The table below listed the volume per atom and lattice parameter c of 9 crystals of the CdI2 type, all calculated with PET-OMAD-S in UPET.

| crystal | volume per atom (Å³) | c (Å) |
|---|---|---|
| NbTe2 | 25.646 | 6.62 |
| LiIn2 | 22.090 | 7.10 |
| ZrTe2 | 28.589 | 6.60 |
| Cu2Au | 13.596 | 6.27 |
| Ag2Au | 16.693 | 7.04 |
| Ag2F | 14.337 | 5.73 |
| BaPb2 | 36.457 | 5.12 |
| Al2Ga | 16.460 | 6.90 |
| SrGe2 | 24.668 | 5.07 |

In this table, the volume per atom and the lattice parameter c showed no clear relation to each other. Reading down the column, we found the largest lattice parameter c for LiIn2 (7.10 Å) and the smallest lattice parameter c for SrGe2 (5.07 Å).